**Calculated maximum shift of a host atom and defect formation energy of germanium vacancies in crystals that contain germanium**

Here we collect 13 germanium vacancies in crystals that contain germanium together with their maximum shift of a host atom and defect formation energy. Every value was calculated with PBE, using VASP.

| crystal | crystal structure | defect | max. shift of a host atom (Å) | defect formation energy (eV) |
|---|---|---|---|---|
| Si5Ge2 | R-3m | Ge vacancy (next to 1 Ge and 3 Si), cell of 41 atoms | 0.6 | 3.267 |
| Si5Ge | P3m1 | Ge vacancy, cell of 23 atoms | 0.2 | 3.238 |
| Ge | diamond | Ge vacancy, cell of 31 atoms | 0.3 | 2.435 |
| Si5Ge6Sn | Pm | Ge vacancy (site 1 of 6), cell of 23 atoms | 0.4 | 2.943 |
| Si2Ge3Sn | Imm2 | Ge vacancy (next to 2 Ge and 2 Sn), cell of 29 atoms | 0.5 | 1.478 |
| GeSiC2 | R3m | Ge vacancy, cell of 27 atoms | 0.2 | 4.012 |
| Si4Ge3Sn | P3m1 | Ge vacancy (next to 4 Ge), cell of 31 atoms | 0.3 | 2.087 |
| Si3Ge5Sn2 | I-4m2 | Ge vacancy (site 1 of 3), cell of 29 atoms | 0.2 | 3.176 |
| Mg4SiGe | P4/mmm | Ge vacancy, cell of 23 atoms | 0.0 | 2.286 |
| ZnGeAs2 | I-42d | Ge vacancy, cell of 31 atoms | 0.2 | 2.925 |
| Si4Ge | Cm | Ge vacancy (site 2 of 2), cell of 29 atoms | 0.4 | 3.670 |
| RuGe | P2_13 | Ge vacancy, cell of 31 atoms | 0.1 | 2.370 |
| GeSn | P3m1 | Ge vacancy (next to 3 Ge and 1 Sn), cell of 31 atoms | 2.1 | 0.714 |

The defect formation energy is highest for the Ge vacancy in GeSiC2, at 4.012 eV, and lowest for the Ge vacancy in GeSn, at 0.714 eV. The maximum shift of a host atom and the defect formation energy do not appear to be related in any clear way here. Of the crystals in the table, 5 contain tin. Their mean defect formation energy is 2.080 eV, while that of the others is 3.025 eV.